Formation energy, band gap, effective electron mass and effective hole mass for crystals of space group P-1 that contain sulfur

Here is what I got for 6 crystals of space group P-1 that contain sulfur. The table lists their formation energy, band gap, effective electron mass and effective hole mass, all calculated with rVV10 in the unnamed code.

```
crystal   formation energy (eV/atom)  band gap (eV)  electron mass (mₑ)  hole mass (mₑ)
In2SiS3                        −0.62          1.433               0.423             0.6
PH2C8SF3                       −0.36          1.359               3.025             2.5
H3C4S2NO                       −0.22          1.032               0.929             0.8
H27C17S                        −0.19          2.547               4.123             3.2
H16C11S2                       −0.13          1.575               2.611             1.9
C4S3Cl4                        −0.06          1.458               1.839             3.4
```

C4S3Cl4 has the largest effective hole mass in the table at 3.4 mₑ, and In2SiS3 has the smallest effective hole mass at 0.6 mₑ. Crystals with a higher formation energy mostly have a larger effective hole mass as well, though not in every case. One case that doesn't fit is H3C4S2NO compared with PH2C8SF3. The formation energy of H3C4S2NO is −0.22 eV/atom and that of PH2C8SF3 is −0.36 eV/atom, but the effective hole mass of H3C4S2NO (0.8 mₑ) is smaller than the 2.5 mₑ of PH2C8SF3.